Here we have 10 crystals that contain titanium. Their densities of states near the Fermi level were computed with r2SCAN, using the unnamed code. Before these calculations, the crystal structures were relaxed with a different method, PBEsol. The mean atomic mass column is not a result of the calculations but follows from the formula.

| crystal | mean atomic mass (u) | DOS within 0.2 eV of the Fermi level (states/eV per atom) |
|---|---|---|
| TiCoIr (Imma) | 99.7 | 1.268 |
| Ti3Nb3Bi2 (R32) | 105.0 | 1.219 |
| TiCoMo (Ima2) | 67.6 | 0.968 |
| TiAlRhIr (P4mm) | 92.5 | 0.718 |
| TiNi4Mo (C2/m) | 63.1 | 0.623 |
| SrTiGa4 (P6/mmm) | 69.1 | 0.584 |
| TiH2 (fluorite) | 16.6 | 0.542 |
| Ti2Cr2MoN5 (R3m) | 36.6 | 0.384 |
| TiAlBi2O6 (R-3) | 58.9 | 0.308 |
| TiWC2 (R-3m) | 63.9 | 0.286 |

If you compare crystals two at a time, the one with the higher mean atomic mass mostly also has the higher density of states near the Fermi level. The tendency does not hold for TiWC2 compared with TiH2. Although the mean atomic mass of TiWC2 is higher, at 63.9 u against 16.6 u, its density of states near the Fermi level of 0.286 states/eV per atom is lower than the 0.542 states/eV per atom of TiH2.